## Table of density of states near the Fermi level and maximum atomic spin moment for crystals of two elements

The table lists density of states near the Fermi level and maximum atomic spin moment for 9 crystals of two elements, calculated with revPBE in GPAW 26.7.0.

```
crystal,DOS within 0.2 eV of the Fermi level (states/eV per atom),max. spin moment of an atom (μB)
GaFe3 (Cu3Au type),0.438,2.402
Al2Co (CdI2 type),0.588,0.689
VO2 (fluorite),0.713,1.126
FePt3 (Cu3Au type),1.026,3.252
Fe3Pt (Cu3Au type),1.124,2.781
AlFe (CsCl type),1.143,0.758
VPt3 (Cu3Au type),1.157,1.438
VFe (CsCl type),1.169,1.366
NiPt2 (fluorite),1.180,0.970
```

The density of states near the Fermi level ranges from 0.438 states/eV per atom for GaFe3 to 1.180 states/eV per atom for NiPt2. These entries show no clear dependence of the maximum atomic spin moment on the density of states near the Fermi level. The density of states near the Fermi level hardly separates Fe3Pt (1.124 states/eV per atom) from AlFe (1.143 states/eV per atom), while the maximum atomic spin moment does, at 2.781 μB and 0.758 μB.